In what follows, 9 crystals that contain hafnium are compared by their formation energy and density of states near the Fermi level, all calculated with PBE in VASP.

| crystal | structure | formation energy (eV/atom) | DOS within 0.2 eV of the Fermi level (states/eV per atom) |
|---|---|---|---|
| HfSiSnC | Pmm2 | 0.3926 | 0.7 |
| HfWSiGe | Pmmm | -0.0628 | 0.6 |
| HfWSi2 | P4/mmm | -0.1762 | 0.6 |
| ZrHfNi6 | P-6m2 | -0.5038 | 0.3 |
| BaHfBiAs | R3m | -0.7490 | 0.3 |
| HfTiVN3 | Imm2 | -1.4734 | 0.5 |
| Zr4HfCN4 | R3m | -1.6166 | 0.3 |
| Hf3TiN4 | R-3m | -1.7359 | 0.3 |
| BaSrHfTaO6 | F-43m | -3.1199 | 0.2 |

Between BaSrHfTaO6 and HfSiSnC lies the full spread in formation energy, from -3.1199 eV/atom to 0.3926 eV/atom. Where the formation energy is higher, the density of states near the Fermi level is usually higher too. For ZrHfNi6, the formation energy of -0.5038 eV/atom exceeds the -1.4734 eV/atom of HfTiVN3, yet its density of states near the Fermi level is lower, 0.3 states/eV per atom against 0.5 states/eV per atom, contrary to the trend.